### Density and band gap across crystals that contain sodium

The density and band gap in this table come from PBE calculations in VASP and cover 14 crystals that contain sodium.

| crystal | structure | density (g/cm³) | band gap (eV) |
|---|---|---|---|
| Na2TaNbO6 | Amm2 | 4.03 | 3.68 |
| KNaNbSe2 | P3m1 | 3.84 | 0.00 |
| Na2AgAs | Cmcm | 4.05 | 0.71 |
| NaTaO3 | P4/mbm | 6.82 | 2.29 |
| NaCu3Ru2S6 | C2/m | 4.20 | 0.00 |
| KNa3Se2 | C2/m | 2.44 | 1.49 |
| BaNaAl8 | Cmmm | 2.76 | 0.00 |
| Na3LiC4 | Pmm2 | 1.54 | 3.26 |
| NaAlPt3 | P6/mmm | 12.03 | 0.00 |
| NaIn3 | Fm-3m | 5.67 | 0.00 |
| Na2LiAsO4 | P-6m2 | 3.28 | 0.00 |
| NaNbO2 | P3m1 | 5.26 | 0.00 |
| Na4NCl | P-6m2 | 1.80 | 0.00 |
| NaNbO3 | Cmcm | 4.49 | 1.78 |

Of all entries, NaAlPt3 has the highest density, at 12.03 g/cm³, and Na3LiC4 has the lowest, at 1.54 g/cm³. Knowing the band gap of a crystal here tells you little about its density.